For this exercise we took 14 crystals that contain germanium and calculated their band gap, density of states near the Fermi level and minimum optical phonon frequency with r2SCAN, using GPAW. The results are in the table.

| crystal | band gap (eV) | DOS within 0.2 eV of the Fermi level (states/eV per atom) | min. optical phonon at Γ (cm⁻¹) |
|---|---|---|---|
| Li3Ge (Fm-3m) | 0.00 | 0.3 | 218 |
| ZnCo2Ge (Heusler) | 0.00 | 0.5 | 202 |
| WSiGe (I4mm) | 0.00 | 0.1 | 184 |
| WGe2 (I4/mmm) | 0.00 | 0.2 | 168 |
| Ni2SiGe (Heusler) | 0.00 | 0.4 | 128 |
| LiPd2Ge (Heusler) | 0.00 | 0.4 | 124 |
| Ge3C (P-4m2) | 0.00 | 0.1 | 111 |
| Li2CdGe (Heusler) | 0.00 | 0.3 | 85 |
| Ge3Sn (P-4m2) | 0.00 | 0.0 | 67 |
| SiGe2Pb (P-4m2) | 0.00 | 0.1 | 58 |
| Si3Ge (R-3m) | 0.00 | 0.4 | 57 |
| BaAlGe (P-6m2) | 0.00 | 0.5 | 56 |
| Ge3Pb (P-4m2) | 0.00 | 0.1 | 50 |
| ZnCd2Ge (F-43m) | 0.00 | 0.3 | 32 |

The highest minimum optical phonon frequency in the table belonged to Li3Ge, with 218 cm⁻¹, and the lowest to ZnCd2Ge, with 32 cm⁻¹. We looked for a trend between the minimum optical phonon frequency and the density of states near the Fermi level and did not find one in this table. Two crystals with nearly equal minimum optical phonon frequency were SiGe2Pb and Si3Ge (58 cm⁻¹ and 57 cm⁻¹). Even so, the density of states near the Fermi level of SiGe2Pb was 0.1 states/eV per atom and that of Si3Ge was 0.4 states/eV per atom.